Calculated values of the band gap, density and volume per atom for 7 crystals of space group Cmcm that contain boron are collected in the table. The calculations used r2SCAN+rVV10 in VASP 6.6.1.

| crystal | band gap (eV) | density (g/cm³) | volume per atom (Å³) |
|---|---|---|---|
| WB | 0.00 | 15.7 | 10.279 |
| B3PN2 | 1.08 | 2.3 | 11.164 |
| ScB2N3 | 0.56 | 3.3 | 9.187 |
| MoB | 0.00 | 8.6 | 10.277 |
| CrB | 0.00 | 6.4 | 8.197 |
| GaB2N3 | 2.89 | 3.8 | 9.794 |
| AlB2N3 | 3.82 | 2.7 | 9.345 |

A larger band gap mostly goes with a lower density in this table. Against this tendency, GaB2N3 has a larger band gap than B3PN2 (2.89 eV against 1.08 eV) and still a higher density (3.8 g/cm³ against 2.3 g/cm³). Grouping the crystals helps here: the 4 that contain nitrogen have a mean density of 3.0 g/cm³, the rest a mean of 10.2 g/cm³. The series CrB 6.4 g/cm³, MoB 8.6 g/cm³, WB 15.7 g/cm³ replaces one element by the next in its group, and each step raises the density.